Table of computed volume per atom, formation energy, density of states near the Fermi level and band gap for crystals that contain selenium

The table below lists the volume per atom, formation energy, density of states near the Fermi level and band gap of 13 crystals that contain selenium. All values were calculated with PBE in VASP. The volumes given by PBE are typically a little too large, and the resulting densities accordingly a little too low.

\begin{tabular}{lrrrr}
\hline
crystal & volume per atom (Å³) & formation energy (eV/atom) & DOS within 0.2 eV of the Fermi level (states/eV per atom) & band gap (eV) \\
\hline
Ti2SeS (P-6m2) & 16.030 & -1.25 & 0.6 & 0.00 \\
CaOsSe3 (I4/mcm) & 22.852 & -0.51 & 0.6 & 0.00 \\
AlAuSe2 (P3m1) & 27.014 & -0.34 & 0.2 & 0.00 \\
Cu2SeS (P-6m2) & 16.113 & -0.04 & 0.7 & 0.00 \\
ZnPbSe2 (R-3m) & 24.297 & -0.45 & 0.0 & 0.00 \\
PdSe (rock salt) & 18.484 & -0.20 & 0.6 & 0.00 \\
GaAuSe2 (I-42m) & 33.703 & -0.06 & 0.2 & 0.00 \\
Nb2Se5 (I4/mmm) & 40.267 & -0.32 & 0.5 & 0.00 \\
TaBiSe4 (Cm) & 29.161 & -0.43 & 0.3 & 0.00 \\
KFeSeS (Cc) & 26.233 & -0.71 & 0.5 & 0.00 \\
Al4Se2SI (Cm) & 31.301 & -0.34 & 0.2 & 0.00 \\
TiMoSe2 (P-3m1) & 17.005 & -0.52 & 0.8 & 0.00 \\
RuSe2 (rutile) & 20.619 & -0.14 & 0.5 & 0.00 \\
\hline
\end{tabular}

In the present set, the volume per atom offers no clear indication of the formation energy. The values of the formation energy span the interval between -1.25 eV/atom, found for Ti2SeS, and -0.04 eV/atom, found for Cu2SeS.